### Calculated maximum atomic spin moment, mean nearest-neighbour distance and density of crystals that contain manganese

This table covers 13 crystals that contain manganese. The columns give maximum atomic spin moment, mean nearest-neighbour distance and density, calculated with PBEsol in VASP 6.6.1. The mean atomic mass comes from the formula, not from the calculations. These calculations do not show whether all of these crystals can be made. Some exist only on paper.

\begin{tabular}{lrrrrr}
\hline
crystal & structure & max. spin moment of an atom (μB) & mean nearest-neighbour distance (Å) & mean atomic mass (u) & density (g/cm³) \\
\hline
MnCr2P3 & P-3m1 & 1.328 & 2.2873 & 41.98 & 5.859 \\
Mn3Al & Cu3Au type & 1.503 & 2.5404 & 47.95 & 6.868 \\
Mn3PtN & R-3m & 2.170 & 2.0578 & 74.78 & 11.287 \\
LiMg2Mn3O8 & R3m & 2.493 & 1.9198 & 24.88 & 4.210 \\
MnAlCo2 & I4/mmm & 2.633 & 2.4537 & 49.95 & 7.473 \\
Sr4MnCuO6 & C2/m & 3.110 & 2.1014 & 47.08 & 5.418 \\
MnPtO3 & R3c & 3.833 & 1.9862 & 59.60 & 9.105 \\
MnAu4 & I4/m & 3.873 & 2.8115 & 168.56 & 17.112 \\
Mn3O4 & Fd-3m & 3.972 & 1.9872 & 32.69 & 5.180 \\
Sr2MnO3 & C2/c & 4.099 & 2.1391 & 46.36 & 5.059 \\
MnGeO3 & R3c & 4.364 & 1.9195 & 35.11 & 5.865 \\
Ti2MnPbO6 & R3 & 4.378 & 1.9617 & 45.39 & 6.568 \\
SmMn2AlAs & I4mm & 5.298 & 2.5417 & 72.43 & 7.101 \\
\hline
\end{tabular}

The density is highest for MnAu4 (17.112 g/cm³) and lowest for LiMg2Mn3O8 (4.210 g/cm³). Where the mean atomic mass is higher, the density is mostly higher too. Sr2MnO3 does not follow this. Its mean atomic mass is higher than that of MnGeO3, 46.36 u against 35.11 u. Yet its density is lower: 5.059 g/cm³ against 5.865 g/cm³. Why is Sr2MnO3 less dense than MnGeO3, with heavier atoms? Its volume per atom is larger, 15.2 Å³ against 9.9 Å³. Since density is mean atomic mass over volume per atom, this fully explains it. Of the crystals in the table, 7 contain oxygen. Mean density of this group: 5.915 g/cm³. Mean density of the others: 9.283 g/cm³.